None of the values in this table are measured. The band gap and ionisation energy of these 10 single layers come from LDA calculations carried out in PySCF. The structures used here had already been relaxed with another method, rev-vdW-DF2.

| crystal | band gap (eV) | ionisation energy (eV) |
|---|---|---|
| Ag2ReCl6 | 0.435 | 6.228 |
| GaTe | 1.394 | 5.500 |
| Ge2Sb2S5 | 0.595 | 5.595 |
| MoCl3 | 0.205 | 5.391 |
| MnCdCl4 | 1.988 | 6.699 |
| MoS2 | 1.770 | 6.186 |
| Sn2AsBr | 0.552 | 5.563 |
| WS2 | 1.849 | 5.907 |
| PbO | 2.632 | 4.959 |
| GeI2 | 2.105 | 6.213 |

Of all the crystals listed, MnCdCl4 has the highest ionisation energy (6.699 eV) and PbO the lowest (4.959 eV). If you look for a link between ionisation energy and band gap in these data, you will not find a clear one. With 6.228 eV and 6.186 eV, Ag2ReCl6 and MoS2 are almost equal in ionisation energy, yet the band gap is 0.435 eV for Ag2ReCl6 and 1.770 eV for MoS2.